**Results for crystals of two elements, density and volume per atom**

Here are the calculated density and volume per atom for 7 crystals of two elements, obtained with revPBE+D3 in VASP. The mean atomic masses are taken from the formulas and were not calculated.

| crystal | structure | density (g/cm³) | volume per atom (Å³) | mean atomic mass (u) |
|---|---|---|---|---|
| NbB2 | P6/mmm | 7.04 | 9.0 | 38.18 |
| TiO2 | C2/m | 4.00 | 11.1 | 26.62 |
| SnO2 | rutile | 6.68 | 12.5 | 50.24 |
| TaS2 | CdI2 type | 7.06 | 19.2 | 81.69 |
| BeTe | zinc blende | 5.08 | 22.3 | 68.31 |
| HoSe | CsCl type | 8.77 | 23.1 | 121.95 |
| In2Au | antifluorite | 9.76 | 24.2 | 142.20 |

In2Au has the highest density in the table (9.76 g/cm³). The lowest density belongs to TiO2 (4.00 g/cm³). In most cases, the crystal with the higher density also has the higher mean atomic mass. NbB2 and BeTe go against this. The density of NbB2 is higher (7.04 g/cm³ against 5.08 g/cm³), but its mean atomic mass is lower (38.18 u against 68.31 u). Although its atoms are heavier, BeTe is less dense than NbB2, because its volume per atom is larger: 22.3 Å³ against 9.0 Å³. Density is mean atomic mass over volume per atom, so the extra room outweighs the extra mass.